Table of elastic constant C12, density of states near the Fermi level and mean nearest-neighbour distance across crystals with the bcc structure

The following table gives calculated elastic constant C12, density of states near the Fermi level and mean nearest-neighbour distance for 10 crystals with the bcc structure. The calculations used PBE and were carried out in VASP.

| crystal | C12 (GPa) | DOS within 0.2 eV of the Fermi level (states/eV per atom) | mean nearest-neighbour distance (Å) |
|---|---|---|---|
| Co | 211 | 1.500 | 2.429 |
| Cr | 137 | 0.709 | 2.455 |
| Sc | 53 | 2.572 | 3.185 |
| Mg | 36 | 0.429 | 3.097 |
| In | 34 | 0.487 | 3.306 |
| Pd | 173 | 1.346 | 2.717 |
| Ca | 18 | 1.557 | 3.796 |
| K | 3 | 0.744 | 4.570 |
| Rb | 3 | 0.903 | 4.903 |
| Au | 141 | 0.292 | 2.860 |

The mean nearest-neighbour distance spans a range from 2.429 Å for Co up to 4.903 Å for Rb. The table shows an inverse tendency between mean nearest-neighbour distance and elastic constant C12. A larger mean nearest-neighbour distance mostly comes with a lower elastic constant C12. When Sc and Mg are compared, the tendency is reversed: Sc has the larger mean nearest-neighbour distance, 3.185 Å against 3.097 Å, yet its elastic constant C12 is higher, 53 GPa against 36 GPa.